Fermi velocity, volume per atom, density and density of states near the Fermi level for a set of crystals with the antifluorite structure

Calculated Fermi velocity, volume per atom, density and density of states near the Fermi level are tabulated for 6 crystals with the antifluorite structure. Calculations were done with WC in GPAW.

| crystal | mean Fermi velocity (×10⁵ m/s) | volume per atom (Å³) | density (g/cm³) | DOS within 0.2 eV of the Fermi level (states/eV per atom) |
|---|---|---|---|---|
| Sn2C | 7.54 | 20.417 | 6.762 | 0.28 |
| Al2Au | 10.94 | 18.157 | 7.649 | 0.30 |
| Ga2Au | 11.25 | 19.020 | 9.790 | 0.31 |
| Hg2C | 4.65 | 17.686 | 12.931 | 0.32 |
| In2Au | 11.36 | 23.345 | 10.115 | 0.35 |
| Zn2Au | 11.42 | 18.054 | 10.048 | 0.36 |

At 12.931 g/cm³, the density of Hg2C is the highest in the table. The lowest is that of Sn2C, at 6.762 g/cm³. A higher density mostly goes with a higher density of states near the Fermi level here. The trend is not followed by Hg2C and Zn2Au. The density of Hg2C is higher (12.931 g/cm³, against 10.048 g/cm³ for Zn2Au), while the density of states near the Fermi level of Hg2C, at 0.32 states/eV per atom, is lower than the 0.36 states/eV per atom of Zn2Au. For the series Al2Au 7.649 g/cm³, Ga2Au 9.790 g/cm³, In2Au 10.115 g/cm³, one element is replaced by the next heavier member of its group each time. The density rises at every step.